We calculated the mean nearest-neighbour distance and density of 9 crystals that contain sulfur with r2SCAN in VASP 6.6.1. The table gives the values. The column for mean atomic mass was filled in from the formulas, not from the calculations.

| crystal | mean nearest-neighbour distance (Å) | mean atomic mass (u) | density (g/cm³) |
|---|---|---|---|
| Pt4SeS3 (Pm-3m) | 2.541 | 119.4 | 12.084 |
| Cd2Hg2TeSeS2 (Amm2) | 2.619 | 112.1 | 6.431 |
| Hf2TiNbS8 (Cmm2) | 2.418 | 62.9 | 4.901 |
| Ge3SeS2 (I4/mmm) | 2.672 | 60.2 | 4.872 |
| Al2GaIn5S8 (C2) | 2.460 | 59.6 | 4.192 |
| Ni3S4 (C2/m) | 2.276 | 43.5 | 5.039 |
| ZrTi3S8 (P-4m2) | 2.397 | 40.9 | 3.193 |
| BeGa2P2S (P-6m2) | 2.253 | 40.4 | 3.520 |
| MgGeCS (Pmm2) | 2.103 | 35.3 | 3.505 |

Crystals with a higher density mostly had a higher mean atomic mass as well. Against this tendency, Ni3S4 had a higher density than Ge3SeS2 (5.039 g/cm³ against 4.872 g/cm³) but a mean atomic mass that was lower (43.5 u against 60.2 u). Since density is mean atomic mass over volume per atom, the larger volume per atom of Ge3SeS2 (20.51 Å³, compared with 14.33 Å³ for Ni3S4) made it the less dense of the two despite its heavier atoms. Averaged over the 3 crystals that contain selenium, the density was 7.796 g/cm³. For the other crystals, the mean was 4.058 g/cm³.